Computed densities of states near the Fermi level of crystals of four elements

What you see in the table are the densities of states near the Fermi level of 10 crystals of four elements, calculated with LDA using SIESTA. We took the structures as relaxed with PBE+D3(BJ) and did not relax them again. We didn't compute the mean atomic mass. It is set by the formula of each crystal.

| crystal | mean atomic mass (u) | DOS within 0.2 eV of the Fermi level (states/eV per atom) |
|---|---|---|
| ReWSnSe6 (Cm) | 107 | 0.34 |
| TaReSe2S2 (R3m) | 98 | 0.60 |
| VPtSe3S (P3m1) | 86 | 0.41 |
| NbPtSe2S2 (P3m1) | 85 | 0.47 |
| ReMoSe2S2 (Cm) | 84 | 0.43 |
| NbWSe2S2 (P-6m2) | 83 | 0.48 |
| TaMoAs2Cl2 (Cm) | 83 | 0.48 |
| ZrV2Se5S (P3m1) | 69 | 0.49 |
| Li2Ga2Se3S (P3m1) | 53 | 0.13 |
| ZnSiCS (R3m) | 34 | 0.23 |

If you scan the density of states near the Fermi level column, the top value belongs to TaReSe2S2 with 0.60 states/eV per atom and the bottom value to Li2Ga2Se3S with 0.13 states/eV per atom. Knowing the mean atomic mass of a crystal here doesn't let you guess its density of states near the Fermi level. There is no clear pattern between them.